Calculated longitudinal speed of sound, volume per atom and elastic constant C11 for crystals that contain iridium

All values in the following table come from PET-OMat-S calculations in UPET 0.3.1 and give the longitudinal speed of sound, volume per atom and elastic constant C11 of 10 crystals that contain iridium.

\begin{tabular}{lrrr}
\hline
crystal & longitudinal speed of sound (km/s) & volume per atom (Å³) & C11 (GPa) \\
\hline
La2Ir2I (P6\_3/mmc) & 3.14 & 29.50 & 130 \\
IrSb3 (Im-3) & 4.37 & 25.92 & 190 \\
CoIrRuSi6 (P3m1) & 5.79 & 14.60 & 213 \\
Ti2CuIr (P4/mmm) & 4.94 & 14.72 & 213 \\
PdIrSi (P-62m) & 4.70 & 14.45 & 285 \\
Al4GaIr5 (P4/mmm) & 4.99 & 13.82 & 309 \\
AlCo2Ir (P4/mmm) & 5.35 & 12.22 & 312 \\
TiTaIr2 (P4/mmm) & 4.73 & 15.57 & 400 \\
NiIr (P-3m1) & 5.00 & 12.99 & 456 \\
V2Ir9W (R3m) & 5.58 & 14.31 & 625 \\
\hline
\end{tabular}

As a rule of thumb for this table, a larger volume per atom goes along with a lower elastic constant C11, though not in every case. One exception to this is TiTaIr2, which has a larger volume per atom than PdIrSi (15.57 Å³ against 14.45 Å³), yet its elastic constant C11 of 400 GPa is higher than the 285 GPa of PdIrSi. PdIrSi and V2Ir9W match closely in volume per atom (14.45 Å³ versus 14.31 Å³) but are well apart in elastic constant C11, where PdIrSi has 285 GPa and V2Ir9W has 625 GPa.